r2SCAN+SOC calculations in the unnamed plane-wave code gave the ionisation energy, band gap and electron affinity listed here for 7 single layers. The crystal structures had been relaxed with r2SCAN beforehand.

| crystal | ionisation energy (eV) | band gap (eV) | electron affinity (eV) |
|---|---|---|---|
| ThTe3 | 5.640 | 0.95 | 4.69 |
| ZrTe2I2 | 5.424 | 1.13 | 4.29 |
| Zr2SeS3 | 6.432 | 1.18 | 5.25 |
| YTe2I2 | 5.761 | 1.25 | 4.51 |
| HfTe2I2 | 5.341 | 1.26 | 4.09 |
| Hf2SeS3 | 6.319 | 1.26 | 5.05 |
| LaTe2I2 | 5.896 | 1.33 | 4.56 |

The largest band gap was found for LaTe2I2, at 1.33 eV. The smallest band gap was that of ThTe3, at 0.95 eV. Across these crystals, the band gap showed no clear dependence on the ionisation energy.